Calculated values of lattice parameter a, bulk modulus and shear modulus are given for 17 crystals of space group P-43m that contain tellurium. All calculations were carried out in UPET 0.3.1 at the PET-OMAD-S level.

\begin{tabular}{lrrr}
\hline
crystal & a (Å) & bulk modulus (GPa) & shear modulus (GPa) \\
\hline
Zn4Te3O & 5.690 & 62.42 & 28.2 \\
Zn3BeTe4 & 5.959 & 51.75 & 27.2 \\
Cu3SbTe4 & 5.774 & 48.45 & 14.0 \\
BeHg3Te4 & 6.279 & 46.55 & 15.4 \\
Cd3HgTe4 & 6.501 & 40.20 & 12.5 \\
Mg3CdTe4 & 6.450 & 38.81 & 10.1 \\
CdHg3Te4 & 6.514 & 38.11 & 9.7 \\
Li2Zn3Te4 & 6.161 & 36.49 & 15.8 \\
NaLiZn3Te4 & 6.333 & 35.70 & 9.4 \\
CaLi3GaTe4 & 6.403 & 33.33 & 16.0 \\
Na2Zn3Te4 & 6.433 & 31.82 & 7.0 \\
Li3GaPbTe4 & 6.513 & 31.12 & 7.3 \\
SrLi3GaTe4 & 6.520 & 30.88 & 6.1 \\
Na2Cd3Te4 & 6.712 & 28.67 & 7.5 \\
Cs4SnTe4 & 7.611 & 9.44 & 4.7 \\
Li3VTe4 & 6.517 & 6.96 & 1.9 \\
Na3VTe4 & 7.501 & 6.42 & 1.4 \\
\hline
\end{tabular}

Of all entries, Cs4SnTe4 has the largest lattice parameter a, at 7.611 Å, and Zn4Te3O the smallest, at 5.690 Å. A tendency is seen for the lattice parameter a to be smaller where the bulk modulus is higher. An exception to this tendency is Cd3HgTe4: its bulk modulus is higher than that of NaLiZn3Te4 (40.20 GPa against 35.70 GPa), yet its lattice parameter a is larger (6.501 Å against 6.333 Å). The average lattice parameter a differs between the 5 crystals that contain zinc (6.115 Å) and the rest of the table (6.608 Å).